### Values of minimum direct gap and formation energy across crystals that contain germanium

Calculations with PBEsol in VASP 6.6.1 give the minimum direct gap and formation energy of 14 crystals that contain germanium, collected in the table. Unlike the other columns, the mean atomic mass comes directly from the formula, not from the calculations.

```
crystal             minimum direct gap (eV)  mean atomic mass (u)  formation energy (eV/atom)
Cs2GeI3Cl3 (R3m)                        0.2                    92                     −1.2282
CsRbGe2Br6 (Pm)                         3.1                    84                     −1.2040
Cs2Ge2BrCl5 (Cmmm)                      0.5                    67                     −1.3617
Si3Ge4Sn (P-4m2)                        0.2                    62                      0.0498
HfGePbO6 (P2)                           2.1                    62                     −1.8131
Si5Ge7 (R3)                             0.3                    54                      0.0222
SiGe (Ama2)                             0.4                    50                      0.0136
Ca4SiGe (P4/mmm)                        0.4                    44                     −0.5324
Y3Ge6N11 (P4bm)                         2.8                    43                     −0.6637
HfTiGe2O8 (C222)                        3.0                    42                     −2.5231
Si2GePbO8 (C2)                          2.0                    39                     −1.9883
GeO2 (Pbcn)                             1.9                    35                     −1.7564
KAlGeO4 (P31c)                          3.8                    29                     −2.3362
LiAlGeO4 (I-4)                          4.3                    24                     −2.3272
```

A higher formation energy mostly goes with a smaller minimum direct gap. The trend does not hold for CsRbGe2Br6 and Si2GePbO8. Although the formation energy of CsRbGe2Br6 is higher (−1.2040 eV/atom versus −1.9883 eV/atom), its minimum direct gap, 3.1 eV, is larger than that of Si2GePbO8, 2.0 eV. For the 6 crystals that contain oxygen, the minimum direct gap averages 2.9 eV, compared with 1.0 eV for the rest.